Below you will find 17 crystals with the Heusler structure. Their lattice parameter a, shear modulus and density were computed with PBE in Quantum ESPRESSO. We list the mean atomic mass for reference. It is obtained from the formula alone. With PBE, expect volumes a little above the measured ones and densities a little below.

| crystal | a (Å) | mean atomic mass (u) | shear modulus (GPa) | density (g/cm³) |
|---|---|---|---|---|
| Ta2OsW | 6.417 | 184 | 134 | 18.50 |
| Ta2OsMo | 6.403 | 162 | 135 | 16.40 |
| Ta2VOs | 6.332 | 151 | 98 | 15.78 |
| ZrCu2Au | 6.297 | 104 | 42 | 11.05 |
| LiIn2Ir | 6.527 | 107 | 39 | 10.24 |
| LiIn2Pt | 6.613 | 108 | 30 | 9.91 |
| TiCo2Sn | 6.089 | 71 | 76 | 8.37 |
| LiIn2Rh | 6.518 | 85 | 37 | 8.14 |
| LiIn2Ru | 6.516 | 84 | 42 | 8.11 |
| LiIn2Pd | 6.635 | 86 | 26 | 7.80 |
| TiMnCo2 | 5.840 | 55 | 79 | 7.36 |
| Al2NiRu | 5.899 | 53 | 85 | 6.91 |
| TiBeCo2 | 5.584 | 44 | 107 | 6.67 |
| BeAlNi2 | 5.545 | 38 | 52 | 5.98 |
| Y2ZnCu | 7.054 | 77 | 32 | 5.80 |
| Sc2CuAg | 6.702 | 65 | 34 | 5.77 |
| YScCu2 | 6.743 | 65 | 31 | 5.65 |

Crystals with a higher shear modulus tend to have a smaller lattice parameter a, though not in every case. The tendency does not hold for Ta2OsMo and BeAlNi2. The shear modulus of Ta2OsMo is 135 GPa and that of BeAlNi2 is 52 GPa, but the lattice parameter a of Ta2OsMo (6.403 Å) is larger than that of BeAlNi2 (5.545 Å). Ta2OsMo comes out on top in shear modulus, at 135 GPa, while LiIn2Pd sits at the bottom with 26 GPa.